# Calculated maximum atomic spin moment and maximum gap near the Fermi level for point defects in crystals that contain lead

The table lists the maximum atomic spin moment and maximum gap near the Fermi level of 7 point defects in crystals that contain lead, all calculated with HSE06 in the unnamed code. All crystals entered the calculations in structures previously relaxed with r2SCAN.

| crystal | crystal structure | defect | max. spin moment of an atom (μB) | max. gap near the Fermi level (eV) |
|---|---|---|---|---|
| PbTe | rock salt | V-doped, cell of 32 atoms | 2.845 | 1.3 |
| CuPb2TeO6 | I4/m | F-doped, cell of 50 atoms | 0.764 | 1.9 |
| CuPbAsO4 | P-1 | Cu-on-Pb antisite, cell of 28 atoms | 0.763 | 2.3 |
| HfTiPb2O6 | I4mm | Sb-doped, cell of 40 atoms | 0.597 | 2.7 |
| PbO2 | Pbcn | Al-doped, cell of 24 atoms | 0.493 | 0.7 |
| PbTiO3 | P4mm | P-doped, cell of 40 atoms | 0.225 | 2.5 |
| ZrTiPb2O6 | P4mm | In-doped, cell of 30 atoms | 0.175 | 1.4 |

Knowing the maximum gap near the Fermi level of a crystal here says little about its maximum atomic spin moment.